For 10 crystals of space group I4/mcm that contain fluorine, net spin moments per atom were computed at the r2SCAN level with VASP 6.6.1, as listed below. All geometries come from a prior relaxation with PBE+U. Mean atomic mass needs no calculation. The formula fixes it.

```json
[
  {"crystal": "Rb4MnCuF8", "net moment per atom (μB)": 0.43, "mean atomic mass (u)": 43.7},
  {"crystal": "Na4FeCuF8", "net moment per atom (μB)": 0.36, "mean atomic mass (u)": 26.0},
  {"crystal": "Cs4VCuF8", "net moment per atom (μB)": 0.27, "mean atomic mass (u)": 57.0},
  {"crystal": "Rb4NiCuF8", "net moment per atom (μB)": 0.21, "mean atomic mass (u)": 44.0},
  {"crystal": "ScV2F11", "net moment per atom (μB)": 0.14, "mean atomic mass (u)": 25.4},
  {"crystal": "LaV2F11", "net moment per atom (μB)": 0.14, "mean atomic mass (u)": 32.1},
  {"crystal": "YV2F11", "net moment per atom (μB)": 0.14, "mean atomic mass (u)": 28.6},
  {"crystal": "MnPdF4", "net moment per atom (μB)": 0.00, "mean atomic mass (u)": 39.6},
  {"crystal": "FeAuF4", "net moment per atom (μB)": 0.00, "mean atomic mass (u)": 54.8},
  {"crystal": "CrPb3O4F", "net moment per atom (μB)": 0.00, "mean atomic mass (u)": 84.1}
]
```

Averaged over the 4 crystals that contain copper, the net spin moment per atom is 0.32 μB. The remaining entries average 0.07 μB. Net spin moment per atom and mean atomic mass look unrelated across these entries.